Calculated change in volume per atom and distance to the site's neighbours of point defects in crystals that contain magnesium

This table collects calculated change in volume per atom and distance to the site's neighbours for 15 point defects in crystals that contain magnesium, obtained with PET-OMat-S+D3(BJ) in UPET.

```
crystal	crystal structure	defect	change in volume (%)	mean distance to neighbours (Å)
Mg2IBr3	P3m1	25% S	-2.45	2.463
MgI2	CdI2 type	S-doped, cell of 27 atoms	-1.76	2.425
MgTe	R3m	Cl-doped, cell of 24 atoms	-1.30	2.713
Mg3Te2Se	Imm2	Al-doped, cell of 30 atoms	-0.51	2.594
Mg2B2O5	P-1	12.5% Ga	-0.44	2.044
MgZnO2	P2	Cu-doped, cell of 32 atoms	-0.26	2.141
MgHgSe2	P3m1	Au-doped, cell of 36 atoms	-0.04	2.595
Mg3Zn5O8	Cm	Al-doped, cell of 32 atoms	0.05	1.806
Mg3Zn3SeS5	P3m1	Ga-doped, cell of 48 atoms	0.07	2.346
MgZn4O5	I4/mmm	Ga-doped, cell of 50 atoms	0.17	2.043
Y2MgS4	spinel	Pb-doped, cell of 28 atoms	1.29	2.834
MgZnCl4	P-4m2	12.5% Se	2.06	2.405
Mg8SiGe3	Pm-3m	Sb-doped, cell of 24 atoms	2.76	2.886
CsMgF3	cubic perovskite	25% In	7.69	2.330
Mg2PN3	Cmc2_1	25% Sb	10.64	2.479
```

In this set, the distance to the site's neighbours does not follow the change in volume per atom in any clear way.